Table of net spin moment per atom, mean nearest-neighbour distance and work function for films that contain iron

Listed here are 19 films that contain iron together with their net spin moment per atom, mean nearest-neighbour distance and work function, each obtained from a PBEsol calculation in GPAW.

```
crystal	crystal structure	film	net moment per atom (μB)	mean nearest-neighbour distance (Å)	work function (eV)
FePt(110)	P4/mmm	3.8 Å	1.8	2.565	5.106
MnAl2Fe(110)	P4/mmm	6.1 Å	1.0	2.472	4.821
FeCo(001)	P2/c	3.4 Å	2.3	2.266	4.478
FeSi(001)	P2_13	8.8 Å	0.3	2.288	4.551
Fe2Ni3(001)	–	9 Å, Fe at the surface	1.4	2.449	4.808
FeB4(010)	Pnnm	5.3 Å	0.1	1.730	5.887
FeCo4(100)	C2/m	7.1 Å	1.9	2.397	4.727
MgFeF4(010)	Cmmm	6.8 Å	0.7	1.959	4.572
FeB(001)	Pnma	7.9 Å	0.8	1.910	4.852
AlFe(110)	CsCl type	8.0 Å	0.7	2.485	4.636
FeNiB2(010)	P2_1/m	4.5 Å	0.2	1.926	5.149
Fe2CoRh(110)	P4/mmm	4.1 Å	2.2	2.384	4.871
FeCoB(110)	Fmmm	3.5 Å	1.1	1.965	4.508
FeCoPd(110)	I4mm	3.9 Å	1.8	2.356	4.839
Fe2SiGe(001)	P2_1	4.5 Å	0.9	2.313	4.566
Al3Fe2(110)	–	7 Å, Fe at the surface	0.4	2.338	4.864
MnFeGe2(100)	P2_1	13.9 Å	0.9	2.381	4.319
Fe2CoNi(110)	P4/mmm	4.1 Å	2.0	2.357	4.927
Fe3Co2Ni(100)	Cmmm	5.7 Å	2.1	2.406	4.921
```

Among these crystals, FeB4(010) has the largest work function, at 5.887 eV, and MnFeGe2(100) the smallest, at 4.319 eV. In this table, the net spin moment per atom and the work function show no clear relation to each other. Averaged over the 4 crystals that contain boron, the work function is 5.099 eV, compared with 4.734 eV for the rest.